**Distance to the site's neighbours and change in volume per atom of point defects in crystals that contain gallium**

The table lists the distance to the site's neighbours and change in volume per atom of 11 point defects in crystals that contain gallium, calculated with PBEsol in VASP 6.6.1.

\begin{tabular}{lrrrr}
\hline
crystal & crystal structure & defect & mean distance to neighbours (Å) & change in volume (\%) \\
\hline
GaInN2 & P3m1 & 8.33\% Si & 1.7741 & -2.2 \\
Al4Ga2As5P & P3m1 & 6.25\% Be & 2.2749 & -1.2 \\
GaSb & Cmc2\_1 & 6.25\% Sn, −1\% biaxial strain in the (10-10) plane & 2.5938 & -0.2 \\
Al4GaB3P8 & Cm & 12.5\% Si & 2.2267 & 0.3 \\
YScGa4N6 & Cm & 12.5\% Zn & 1.9952 & 0.3 \\
AlGaIn2As4 & I-4 & Si-doped, cell of 32 atoms & 2.4073 & 0.5 \\
GaIn2P3 & P3m1 & Sn-doped, cell of 24 atoms & 2.5383 & 0.9 \\
Al5GaN6 & P3m1 & 5.56\% C & 1.9536 & 0.9 \\
Al3GaO6 & R3 & Er-doped, cell of 40 atoms & 2.1897 & 3.3 \\
Ga2AsN & R3m & 25\% Te & 2.5620 & 5.1 \\
Ga4InCu3O8 & Pmm2 & Pb-doped, cell of 32 atoms & 2.2209 & 5.5 \\
\hline
\end{tabular}

Comparing the distance to the site's neighbours with the change in volume per atom for these crystals gives no clear relation. Of the crystals in the table, 4 contain nitrogen. Their mean distance to the site's neighbours is 2.0712 Å, while that of the others is 2.3502 Å. The largest distance to the site's neighbours in the table is that of GaSb with 6.25% Sn, 2.5938 Å, and the smallest is that of GaInN2 with 8.33% Si, 1.7741 Å. For Sn-doped GaIn2P3 and Ga2AsN with 25% Te, the distance to the site's neighbours is nearly the same (2.5383 Å, 2.5620 Å), whereas the change in volume per atom is 0.9 % for Sn-doped GaIn2P3 and 5.1 % for Ga2AsN with 25% Te.